# Calculated change in volume per atom, distance to the site's neighbours and maximum gap near the Fermi level for point defects in crystals that contain selenium

GPAW 26.7.0 was used with PBE for all entries. The table holds change in volume per atom, distance to the site's neighbours and maximum gap near the Fermi level. It covers 10 point defects in crystals that contain selenium.

| crystal | crystal structure | defect | change in volume (%) | mean distance to neighbours (Å) | max. gap near the Fermi level (eV) |
|---|---|---|---|---|---|
| Na2ZnSe2 | Ibam | 12.5% N | -4.35 | 1.989 | 1.07 |
| Ge2SnTeSe2 | P3m1 | 12.5% P | -2.12 | 2.833 | 0.25 |
| PbSe | rock salt | 6.25% Bi | -0.23 | 3.033 | 0.25 |
| Li2Se | antifluorite | As-doped, cell of 48 atoms | 0.16 | 2.624 | 2.45 |
| Li2CdGeSe4 | I-42m | In-doped, cell of 40 atoms | 0.80 | 2.670 | 1.11 |
| Be4Se3S | P-43m | As-doped, cell of 32 atoms | 1.02 | 2.231 | 2.26 |
| ZnSe | I-4m2 | 6.25% In, −1% biaxial strain in the (001) plane | 2.02 | 2.722 | 0.90 |
| ZnCd2SeS2 | Imm2 | 25% In | 3.16 | 2.630 | 0.54 |
| KNaSe | half-Heusler | 25% Sr | 3.51 | 3.013 | 1.56 |
| Al4Te2SeS | Pm | 12.5% Sn, +0.5% biaxial strain in the (100) plane | 3.79 | 2.715 | 0.64 |

There is no clear trend between the distance to the site's neighbours and the change in volume per atom. High and low values are mixed. Averages help here. The 3 crystals that contain sulfur reach a mean change in volume per atom of 2.66 %. The rest give a mean of -0.03 %. Al4Te2SeS with 12.5% Sn has the largest change in volume per atom in the table, at 3.79 %. Na2ZnSe2 with 12.5% N has the smallest, at -4.35 %.